Point defects in crystals that contain sodium: calculated maximum atomic spin moment and maximum gap near the Fermi level

This table lists 8 point defects in crystals that contain sodium together with their maximum atomic spin moment and maximum gap near the Fermi level, each computed with mBJ as implemented in VASP. Prior to these calculations, all structures were relaxed using PBEsol.

| crystal | crystal structure | defect | max. spin moment of an atom (μB) | max. gap near the Fermi level (eV) |
|---|---|---|---|---|
| NaScO2 | R-3m | Cd-doped, +4.5% biaxial strain in the (0001) plane, cell of 28 atoms | 0.4 | 3.727 |
| Na3SbO3 | I-43m | Li interstitial, cell of 29 atoms | 0.0 | 2.593 |
| Na3SbSe4 | I-43m | As-doped, cell of 32 atoms | 0.4 | 0.686 |
| NaF | rock salt | Pb-doped, cell of 32 atoms | 0.4 | 5.769 |
| KNaI2 | R-3m | K vacancy, cell of 27 atoms | 0.1 | 5.648 |
| NaI | rock salt | I vacancy, cell of 31 atoms | 0.0 | 3.111 |
| Na6BiP | P-6m2 | Na vacancy (3-fold site), cell of 23 atoms | 0.2 | 0.774 |
| Na3ClO | Pm-3m | 25% P | 0.5 | 3.624 |

For the crystals listed, knowledge of the maximum atomic spin moment gives little indication of the maximum gap near the Fermi level.